### A table of outward shift of the neighbours, defect formation energy and maximum shift of a host atom for point defects in crystals that contain iron

For 14 point defects in crystals that contain iron, the outward shift of the neighbours, defect formation energy and maximum shift of a host atom were computed with SevenNet-0. The program used was SevenNet 0.13.0. The table summarises the results.

| crystal | crystal structure | defect | mean outward shift of neighbours (Å) | defect formation energy (eV) | max. shift of a host atom (Å) |
|---|---|---|---|---|---|
| FeNi6Pt | Fm-3m | Pt vacancy, cell of 31 atoms | -0.07 | 1.51 | 0.07 |
| FeNi | P4/mmm | Ni vacancy, cell of 31 atoms | -0.03 | 1.22 | 0.04 |
| MnFeCo3Ni3 | R-3m | Co-on-Fe antisite, cell of 32 atoms | -0.01 | 0.28 | 0.02 |
| FePt3 | P4/mmm | Fe vacancy, cell of 31 atoms | -0.01 | 0.57 | 0.01 |
| FeNi4 | I4/m | Fe-on-Ni antisite, cell of 30 atoms | 0.00 | -0.08 | 0.02 |
| FeNiP | P-62m | Ni-on-Fe antisite, cell of 27 atoms | 0.00 | -0.03 | 0.11 |
| NbAlFe2 | Heusler | Nb-on-Al antisite, cell of 32 atoms | 0.02 | 1.75 | 0.09 |
| CaFe2AsP | I4mm | Fe vacancy, cell of 24 atoms | 0.02 | 1.04 | 0.06 |
| CsFeS2 | Immm | Fe vacancy, cell of 31 atoms | 0.03 | 2.75 | 0.17 |
| Fe2Ni3Pt3 | Pmm2 | Pt-on-Fe antisite (site 2 of 2), cell of 32 atoms | 0.05 | 0.51 | 0.11 |
| AlFe3N4 | R3m | Fe vacancy (site 1 of 3), cell of 31 atoms | 0.06 | 1.39 | 0.19 |
| FePI | Pmn2_1 | Fe-on-P antisite, cell of 24 atoms | 0.09 | 2.54 | 0.14 |
| FeS2 | Pnnm | Fe-on-S antisite, +2% biaxial strain in the (001) plane, cell of 24 atoms | 0.13 | 1.61 | 0.18 |
| Fe3N | P6_322 | Fe-on-N antisite, cell of 24 atoms | 0.23 | 3.25 | 0.28 |

In most cases, a crystal whose outward shift of the neighbours is larger also has a maximum shift of a host atom that is larger. The trend does not hold for the Fe-on-Ni antisite in FeNi4 and the Pt vacancy in FeNi6Pt. Although the outward shift of the neighbours of the Fe-on-Ni antisite in FeNi4 is larger (0.00 Å compared with -0.07 Å), its maximum shift of a host atom of 0.02 Å is smaller than the 0.07 Å of the Pt vacancy in FeNi6Pt. Another exception is found when the Fe vacancy in CaFe2AsP is compared with the Ni-on-Fe antisite in FeNiP. The outward shift of the neighbours of the Fe vacancy in CaFe2AsP is larger, at 0.02 Å compared with 0.00 Å for the Ni-on-Fe antisite in FeNiP, but its maximum shift of a host atom of 0.06 Å is smaller than the value of 0.11 Å for the Ni-on-Fe antisite in FeNiP. The maximum shift of a host atom ranges from 0.01 Å for the Fe vacancy in FePt3 to 0.28 Å for the Fe-on-N antisite in Fe3N. Averaged over the 6 crystals that contain nickel, the maximum shift of a host atom comes to 0.06 Å, compared with 0.14 Å for the others. The defect energies below are for neutral defects, with atoms exchanged with the pure elements.